Volume per atom and effective electron mass computed for crystals of space group Imm2 that contain sulfur

For 13 crystals of space group Imm2 that contain sulfur I have put together the volume per atom and effective electron mass below. None of these numbers are measured. They come from PBE calculations run in Quantum ESPRESSO.

```
crystal      volume per atom (Å³)  electron mass (mₑ)
MgZnPbS3                   20.823                0.34
Zn7Te2Se2S3                23.544                0.11
MgZn2TeS2                  24.155                0.16
Zn3TeSeS                   24.219                0.10
Zn5Te2SeS2                 24.312                0.10
ZnCd4S5                    24.835                0.12
NaS2N                      25.340                1.73
Mg7Te2Se2S3                27.036                0.22
Mg3TeSeS                   27.808                0.22
Hg4PbS5                    28.643                0.54
Cd7Te2Se2S3                29.858                0.06
Cd3TeSeS                   30.607                0.06
MgCd2Te2S                  31.695                0.11
```

If you sort the crystals by volume per atom, the effective electron mass jumps around without any clear trend. The volume per atom ranges from 20.823 Å³ for MgZnPbS3 up to 31.695 Å³ for MgCd2Te2S.